Crystals of space group P6_3/mmc and their calculated lattice parameter a and elastic constant C11

Listed here are 6 crystals of space group P6_3/mmc with their lattice parameter a and elastic constant C11, calculated at the r2SCAN+D3(BJ) level using VASP.

```
crystal   a (Å)  C11 (GPa)
CdSe     4.5853       85.0
NbTe2    3.6786      101.6
MoSe2    3.3022      186.4
NbSe2    3.4600      151.6
InTe     4.3129       54.8
WSe2     3.2994      203.9
```

Where one crystal has a higher elastic constant C11 than another, its lattice parameter a is in most cases smaller. CdSe does not fit this tendency: its elastic constant C11 is higher than that of InTe (85.0 GPa against 54.8 GPa), yet its lattice parameter a is larger (4.5853 Å against 4.3129 Å). Of the crystals in the table, WSe2 has the highest elastic constant C11 (203.9 GPa) and InTe the lowest (54.8 GPa).